## Maximum atomic spin moment and gap between filled and empty levels across point defects in crystals that contain lanthanum

For 6 point defects in crystals that contain lanthanum we have calculated the maximum atomic spin moment and gap between filled and empty levels with PBEsol, and the runs were done in GPAW 26.7.0. The results are tabulated below.

\begin{tabular}{lrrrr}
\hline
crystal & crystal structure & defect & max. spin moment of an atom (μB) & gap between filled and empty levels (eV) \\
\hline
LaTaO4 & Cmc2\_1 & Ru-doped, cell of 24 atoms & 1.9 & 0.5 \\
LaNbO4 & I4\_1/a & Nb interstitial, cell of 25 atoms & 0.3 & 0.2 \\
LaLuSi2O7 & C2 & 25\% Al & 0.1 & 0.0 \\
LaSc2BiO6 & R3 & Bi interstitial, cell of 31 atoms & 0.2 & 0.3 \\
LaLuSc2Se6 & P3m1 & Sc vacancy (site 2 of 2), cell of 29 atoms & 0.1 & 0.0 \\
LaYNb2O8 & C2 & Hf-doped, cell of 24 atoms & 0.1 & 0.0 \\
\hline
\end{tabular}

Gap between filled and empty levels and maximum atomic spin moment broadly go together here: a larger gap between filled and empty levels usually comes with a larger maximum atomic spin moment. The Bi interstitial in LaSc2BiO6 goes against this: its gap between filled and empty levels is larger than that of the Nb interstitial in LaNbO4 (0.3 eV against 0.2 eV), yet its maximum atomic spin moment is smaller (0.2 μB against 0.3 μB).